### Calculated Fermi velocity and density of states near the Fermi level of crystals of the Cu3Au type

We calculated the Fermi velocity and density of states near the Fermi level for 6 crystals of the Cu3Au type using PW91 in FLEUR, and the results are gathered in the table. The crystal structures were relaxed beforehand with PBEsol, a different method from the one used for the values here.

```
crystal,mean Fermi velocity (×10⁵ m/s),DOS within 0.2 eV of the Fermi level (states/eV per atom)
CuAu3,8.28,0.31
AgW3,6.43,0.54
NiMo3,5.43,0.80
Ta3Ag,3.80,1.17
Co3Ir,2.93,1.56
TiCo3,2.31,1.31
```

Looking down the table, you will see that a lower Fermi velocity mostly comes with a higher density of states near the Fermi level, although not in every case. Co3Ir runs against this trend. Its density of states near the Fermi level is higher than that of TiCo3 (1.56 states/eV per atom against 1.31 states/eV per atom), yet its Fermi velocity is higher (2.93 ×10⁵ m/s against 2.31 ×10⁵ m/s). Of all entries, Co3Ir has the highest density of states near the Fermi level (1.56 states/eV per atom) and CuAu3 has the lowest density of states near the Fermi level (0.31 states/eV per atom).